# Calculated minimum direct gap and electron affinity of films with (100) faces that contain sulfur

The following table collects minimum direct gap and electron affinity for 12 films with (100) faces that contain sulfur. These are calculated values, obtained with PBE using VASP 6.6.1.

| crystal | crystal structure | film | minimum direct gap (eV) | electron affinity (eV) |
|---|---|---|---|---|
| PdSeS(100) | Pca2_1 | 8.8 Å | 0.8 | 4.572 |
| Cd4HgS5(100) | I-4m2 | 4.2 Å | 1.8 | 4.083 |
| Pb6SeS5(100) | C2/m | 19.2 Å | 0.3 | 4.005 |
| SnPb4SeS4(100) | I4mm | 6.4 Å | 1.0 | 3.950 |
| Ag2S(100) | Cmcm | 9.2 Å | 1.9 | 3.924 |
| Pb5SeS4(100) | C2/m | 12.3 Å | 1.0 | 3.786 |
| Si3SO5(100) | – | 13 Å, S at the surface | 1.3 | 3.685 |
| Mg4ZnS5(100) | C2/m | 21.2 Å | 1.3 | 3.677 |
| MgZn2SeS2(100) | I-4m2 | 4.0 Å | 2.7 | 3.273 |
| LaAgSO(100) | P4/nmm | 16.4 Å | 1.1 | 2.889 |
| CsGaS2(100) | C2/c | 10.7 Å | 2.5 | 2.472 |
| CsRbGa2S4(100) | C2 | 14.1 Å | 2.7 | 2.281 |

There is a tendency in the table for the minimum direct gap to be smaller where the electron affinity is larger. The tendency is not without exceptions. Compare Cd4HgS5(100) with Pb5SeS4(100): the electron affinity of Cd4HgS5(100), 4.083 eV, is larger than the 3.786 eV of Pb5SeS4(100), and yet the minimum direct gap of Cd4HgS5(100), 1.8 eV, is larger than that of Pb5SeS4(100), 1.0 eV. On average, the electron affinity is 3.917 eV for the 5 crystals that contain selenium and 3.287 eV for the rest. The electron affinity ranges from 2.281 eV for CsRbGa2S4(100) to 4.572 eV for PdSeS(100).